### A look at maximum zone-centre phonon frequency without LO shift and volume per atom across crystals that contain chlorine

Here are 18 crystals that contain chlorine, and for each one we've got the maximum zone-centre phonon frequency without LO shift and volume per atom, computed with rVV10 using the unnamed code.

```
crystal   structure  max. phonon at Γ, no LO shift (cm⁻¹)  volume per atom (Å³)
BeCl2          Ibam                                664.55                21.637
Ga2CCl2       P-3m1                                460.85                16.653
YCl           P-3m1                                275.73                27.778
CrCl3           R-3                                350.99                22.187
Ga2NCl         P3m1                                632.20                19.979
In2ICl         Amm2                                117.85                34.432
MnZnCl4        C2/m                                245.60                22.202
Cu2GeCl6        R-3                                275.69                21.982
MnCl3        P3_212                                357.28                23.154
MnCl2          R-3m                                238.87                22.686
SnPbCl4      P4/nmm                                242.55                26.750
CoCl2          R-3m                                248.34                20.811
VClO           Pmmn                                588.15                16.439
PtIClO8          R3                               1132.69                14.808
H5C9Cl          P-1                               3122.88                10.277
TiCoCl6          R3                                313.01                22.824
C5Cl4        P2_1/c                               1494.25                17.753
CdCl2          R-3m                                222.30                25.256
```

Volume per atom and maximum zone-centre phonon frequency without LO shift mostly pull in opposite directions in this table. YCl and MnCl2 don't follow the trend. The volume per atom of YCl is 27.778 Å³, that of MnCl2 22.686 Å³, yet YCl has the higher maximum zone-centre phonon frequency without LO shift: 275.73 cm⁻¹ against 238.87 cm⁻¹.